# Densities of states near the Fermi level of crystals that contain zirconium

Calculations with PBE, performed in VASP, provide the densities of states near the Fermi level of the 7 crystals that contain zirconium gathered in the following table. The geometries were taken from an earlier relaxation with PBEsol. The column for mean atomic mass is derived from the chemical formula rather than from the calculations.

\begin{tabular}{lrrr}
\hline
crystal & structure & DOS within 0.2 eV of the Fermi level (states/eV per atom) & mean atomic mass (u) \\
\hline
ZrCr3CN3 & P3m1 & 0.63 & 37.7 \\
K2ZrWO6 & P4/mmm & 0.10 & 44.9 \\
ZrSiGe & C2/c & 0.32 & 64.0 \\
Zr2N & rutile & 0.51 & 65.5 \\
ZrTiSe4 & I-4m2 & 0.24 & 75.8 \\
ZrNbTe2Se2 & P2/m & 0.57 & 99.5 \\
Zr3Ag3Hg2 & Pmm2 & 0.62 & 124.8 \\
\hline
\end{tabular}

Knowing the mean atomic mass of a crystal in this set says little about its density of states near the Fermi level. In terms of density of states near the Fermi level, the table spans from K2ZrWO6, at 0.10 states/eV per atom, up to ZrCr3CN3, at 0.63 states/eV per atom.